For 10 point defects in crystals that contain copper, the table gives the density of states near the Fermi level and change in volume per atom as calculated in the unnamed plane-wave code at the r2SCAN level.

```
crystal       crystal structure                      defect  DOS within 0.4 eV of the Fermi level (states/eV per atom)  change in volume (%)
TaNbCo3Cu3                P-6m2                    16.7% Mn                                                       0.62                  -0.7
Ti3Ta3Cu2Ru4              P-3m1                    16.7% Sc                                                       0.49                   1.0
NiCuPdSn                   Pmmm                      25% Ag                                                       0.44                   1.4
Cu2AuSn3                     Cm                    16.7% Pb                                                       0.34                   1.7
Na2TiCuS4                 P-6m2                      25% Cl                                                       0.30                   2.1
Mg6CuSb                    Amm2                    4.17% Cd                                                       0.30                  -0.8
CaCu2O3                    Pmmn                     4.17% H                                                       0.27                  -0.6
Cu2GeSe2S                  Imm2  Ga-doped, cell of 30 atoms                                                       0.25                  -0.5
Al2NiCu                  P4/mmm                      25% Ag                                                       0.23                   3.3
Al3NiCu                    P3m1  Fe-doped, cell of 45 atoms                                                       0.20                   0.0
```

The change in volume per atom does not follow the density of states near the Fermi level in any clear way here. TaNbCo3Cu3 with 16.7% Mn has the highest density of states near the Fermi level in the table, 0.62 states/eV per atom, and Fe-doped Al3NiCu has the lowest density of states near the Fermi level, 0.20 states/eV per atom.